Let me start with what is in the table: 7 crystals that contain germanium and their minimum optical phonon frequency, volume per atom and maximum zone-centre phonon frequency without LO shift, each value from a VASP 6.6.1 calculation with PBE.

| crystal | structure | min. optical phonon at Γ (cm⁻¹) | volume per atom (Å³) | max. phonon at Γ, no LO shift (cm⁻¹) |
|---|---|---|---|---|
| GeC | wurtzite | 149.36 | 12.20 | 732.9 |
| SiGe | R3m | 87.71 | 22.12 | 448.6 |
| GeSn | Pmma | 42.50 | 30.09 | 219.6 |
| GeCO4 | F-43m | -256.69 | 15.25 | 1215.5 |
| TiGe | NiAs type | 153.32 | 18.06 | 304.9 |
| SiGe2Sn | P3m1 | 44.07 | 25.83 | 360.8 |
| HfTiGe2O6 | P4/mmm | -255.75 | 12.79 | 837.8 |

Most of the time, the crystal with the larger volume per atom is the one with the lower maximum zone-centre phonon frequency without LO shift. One exception is GeCO4 against GeC: GeCO4 has the larger volume per atom (15.25 Å³ against 12.20 Å³), yet its maximum zone-centre phonon frequency without LO shift is higher, 1215.5 cm⁻¹ against 732.9 cm⁻¹. Nothing in the table has a volume per atom above that of GeSn, 30.09 Å³, or below that of GeC, 12.20 Å³.

So look at the table of phonon frequencies here. Whenever you see a negative number, read it as an imaginary frequency. That tells us the structure isn't stable in this form.